Values of mean nearest-neighbour distance, density, density of states near the Fermi level and formation energy for 11 crystals that contain lead are given below. They were calculated with the unnamed plane-wave code at the PBEsol level.

```
crystal      structure  mean nearest-neighbour distance (Å)  density (g/cm³)  DOS within 0.2 eV of the Fermi level (states/eV per atom)  formation energy (eV/atom)
NaAuPb            Fmmm                                 2.96             9.84                                                        0.3                     -0.2036
AuPb4             Ccce                                 2.94            12.07                                                        0.5                     -0.0253
Ge7Pb             Pmm2                                 2.49             5.98                                                        0.1                      0.1009
Zn2Pb2Te3Se       Pmmm                                 2.95             7.67                                                        0.3                     -0.1957
SiGe2Pb         Pmn2_1                                 2.47             6.12                                                        0.1                      0.1947
Si5Pb3              Cm                                 2.52             6.44                                                        0.3                      0.2890
GePbTeO2          I4mm                                 2.35             8.12                                                        0.4                     -0.7346
CdPbSeS         P4/mmm                                 2.84             7.39                                                        0.2                     -0.4444
ZrPb2             Cmcm                                 3.08            11.36                                                        0.4                     -0.1291
ZnCoPb2S4       P4/mmm                                 2.36             5.76                                                        0.6                     -0.2316
CaPb2         P6_3/mmc                                 3.28             8.16                                                        0.4                     -0.3399
```

CaPb2 and GePbTeO2 mark the two ends of the mean nearest-neighbour distance range. The value is 3.28 Å for CaPb2 and 2.35 Å for GePbTeO2. The mean nearest-neighbour distance and the density tend to increase together in this table. An exception: Ge7Pb has a larger mean nearest-neighbour distance than GePbTeO2 (2.49 Å against 2.35 Å), yet its density of 5.98 g/cm³ is lower than the 8.12 g/cm³ of GePbTeO2. The mean nearest-neighbour distance is 2.94 Å for AuPb4 and 2.95 Å for Zn2Pb2Te3Se, almost equal. The density, however, is 12.07 g/cm³ and 7.67 g/cm³.